## Results of a calculation of Young's modulus, bulk modulus and Poisson's ratio for crystals that contain lead

The following table gives calculated values of Young's modulus, bulk modulus and Poisson's ratio for 10 crystals that contain lead. The calculations were carried out in LAMMPS 22 Jul 2025 at the EAM level. No calculation was needed for the mean atomic mass, which is obtained directly from the chemical formula.

| crystal | structure | mean atomic mass (u) | Young's modulus (GPa) | bulk modulus (GPa) | Poisson's ratio |
|---|---|---|---|---|---|
| AlPb3 | Cu3Au type | 162.1 | 38 | 54.0 | 0.384 |
| Al3Pb | Cu3Au type | 72.0 | 21 | 55.5 | 0.437 |
| Al2Pb | CdI2 type | 87.1 | 31 | 58.8 | 0.413 |
| AgPb | P4/nmm | 157.5 | 40 | 58.9 | 0.385 |
| AgPb | CsCl type | 157.5 | 30 | 67.2 | 0.425 |
| Ag3Pb | Cu3Au type | 132.7 | 48 | 77.5 | 0.396 |
| Cu2Pb | I4/mmm | 111.4 | 62 | 84.4 | 0.378 |
| Ag3Pb | Fm-3m | 132.7 | 35 | 90.2 | 0.435 |
| Au3Pb | Cu3Au type | 199.5 | 51 | 108.4 | 0.422 |
| Cu3Pb | R-3m | 99.5 | 78 | 176.0 | 0.426 |

- As a rule, though not without exceptions, the crystals with a higher Young's modulus are also those with a higher bulk modulus.
- Not all crystals follow the trend, as AlPb3 and AgPb (CsCl type) show. The Young's modulus is higher for AlPb3 (38 GPa versus 30 GPa), but the bulk modulus of AlPb3, 54.0 GPa, is lower than that of AgPb (CsCl type), 67.2 GPa.
- Splitting the table into the 3 crystals that contain aluminium and the rest, we obtain mean Young's modulus values of 30 GPa and 49 GPa, respectively.